## Table of formation energy, maximum atomic spin moment and volume per atom for crystals of space group Cmc2_1 that contain phosphorus

For 8 crystals of space group Cmc2_1 that contain phosphorus I computed the formation energy, maximum atomic spin moment and volume per atom using PBE+U as implemented in VASP 6.6.1. The values are collected below. The column with mean atomic mass is taken from the formula, not from any calculation.

```
crystal   formation energy (eV/atom)  max. spin moment of an atom (μB)  mean atomic mass (u)  volume per atom (Å³)
Ca2FePO6                      −2.849                              4.22                  26.3                  13.2
EuAsP9                        −0.235                              6.74                  46.0                  22.4
Gd2CdP2                       −0.898                              7.00                  97.8                  22.9
EuGdMgP2                      −1.012                              7.04                  79.1                  24.2
Gd2TlP2                       −0.811                              7.06                 116.2                  24.4
Eu2ZnSiP                      −0.599                              6.71                  85.7                  25.5
Eu2CdP2                       −0.934                              6.73                  95.7                  26.5
Eu2AuAsP                      −0.887                              6.70                 121.4                  26.5
```

I see no clear relation between the mean atomic mass and the maximum atomic spin moment in this table.